Computed volume per atom, maximum zone-centre phonon frequency without LO shift and density of selected crystals of space group Fmm2

Listed here are 9 crystals of space group Fmm2 with their volume per atom, maximum zone-centre phonon frequency without LO shift and density. The values were calculated with SevenNet-0, using SevenNet 0.13.0. Mean atomic masses are derived from the formulae, not from the calculations.

| crystal | volume per atom (Å³) | max. phonon at Γ, no LO shift (cm⁻¹) | mean atomic mass (u) | density (g/cm³) |
|---|---|---|---|---|
| K2Au2I3F3 | 34.755 | 453.2 | 91.0 | 4.347 |
| Si3SnO8 | 20.314 | 1161.0 | 27.6 | 2.255 |
| Co5Cu3 | 11.365 | 252.8 | 60.7 | 8.863 |
| ZnAg2GeSe2S2 | 23.938 | 309.2 | 72.0 | 4.993 |
| La3Fe4Ir4B6 | 13.430 | 597.8 | 86.7 | 10.720 |
| V5W3Ge | 14.402 | 226.1 | 97.7 | 11.259 |
| Zr5HfAgAu2 | 21.193 | 189.2 | 126.3 | 9.893 |
| FeCoNi2B2 | 8.822 | 540.9 | 42.3 | 7.962 |
| W3Si4Ge2 | 14.248 | 310.5 | 89.9 | 10.478 |

As a rule, though not without exceptions, the crystals whose mean atomic mass is higher have the lower maximum zone-centre phonon frequency without LO shift. One exception is K2Au2I3F3: its mean atomic mass of 91.0 u is higher than the 60.7 u of Co5Cu3, but its maximum zone-centre phonon frequency without LO shift, 453.2 cm⁻¹, is higher than that of Co5Cu3, 252.8 cm⁻¹.